# Computed minimum direct gap, surface energy and ionisation energy of films that contain oxygen

This table collects minimum direct gap, surface energy and ionisation energy for 10 films that contain oxygen, each calculated with r2SCAN in GPAW.

| crystal | crystal structure | film | minimum direct gap (eV) | surface energy (J/m²) | ionisation energy (eV) |
|---|---|---|---|---|---|
| ZnO(110) | rock salt | 15.1 Å | 0.62 | 1.76 | 5.27 |
| GeSnO4(100) | P-42_1m | 4.6 Å | 3.32 | 1.02 | 8.79 |
| Bi2SeO2(101) | I4/mmm | 7.4 Å | 2.21 | 0.41 | 4.98 |
| HfO2(100) | C2/m | 12.6 Å | 4.22 | 1.86 | 5.91 |
| SiGeO4(001) | P2_1 | 14.1 Å | 3.58 | 1.77 | 8.39 |
| KBrO3(11-20) | R3m | 5.9 Å | 4.97 | 0.19 | 6.91 |
| ZrTiO4(001) | P2_1 | 15.4 Å | 3.03 | 2.46 | 4.39 |
| Cs2O(11-20) | R-3m | 4.1 Å | 1.06 | 0.17 | 1.96 |
| TiO2(010) | Pbcn | 5.6 Å | 3.18 | 1.07 | 7.68 |
| CsAuO(100) | Cmcm | 5.8 Å | 1.89 | 0.22 | 2.75 |

Crystals with a higher ionisation energy mostly have a larger minimum direct gap as well. GeSnO4(100) and KBrO3(11-20) go against this: GeSnO4(100) has the higher ionisation energy of the two (8.79 eV against 6.91 eV), yet its minimum direct gap is smaller, 3.32 eV against 4.97 eV. The largest minimum direct gap in the table belongs to KBrO3(11-20), at 4.97 eV, and the smallest to ZnO(110), at 0.62 eV.